Densities of states near the Fermi level across crystals of space group P4/nmm, computed values

The values in the table are computed ones: the densities of states near the Fermi level of 13 crystals of space group P4/nmm, from PBE runs in GPAW. Before these calculations, the structures had already been relaxed with PBEsol. The mean atomic mass is included for reference and is simply worked out from the formula of each crystal.

```
crystal   mean atomic mass (u)  DOS within 0.2 eV of the Fermi level (states/eV per atom)
CePt2Si2                 117.3                                                      1.082
Mn2Sb                     77.2                                                      0.902
KVAs                      55.0                                                      0.870
YPt2Si2                  107.0                                                      0.494
NiAg2Sn                   98.3                                                      0.431
ZrAgSi2                   63.8                                                      0.407
HfAgSi2                   85.6                                                      0.372
CuAuP                     97.2                                                      0.372
CuAuBi                   156.5                                                      0.365
CuAuAs                   111.8                                                      0.359
CuAuSb                   127.4                                                      0.318
SrAg2As2                  90.6                                                      0.294
MgGaN                     36.0                                                      0.084
```

Knowing the mean atomic mass of a crystal in this table tells you little about its density of states near the Fermi level. In CuAuP 0.372 states/eV per atom, CuAuAs 0.359 states/eV per atom, CuAuSb 0.318 states/eV per atom, CuAuBi 0.365 states/eV per atom a single element steps down its group while the rest stays the same. The density of states near the Fermi level does not follow a single direction along this series. Among these crystals, MgGaN has the lowest density of states near the Fermi level, 0.084 states/eV per atom, while CePt2Si2 has the highest density of states near the Fermi level, 1.082 states/eV per atom.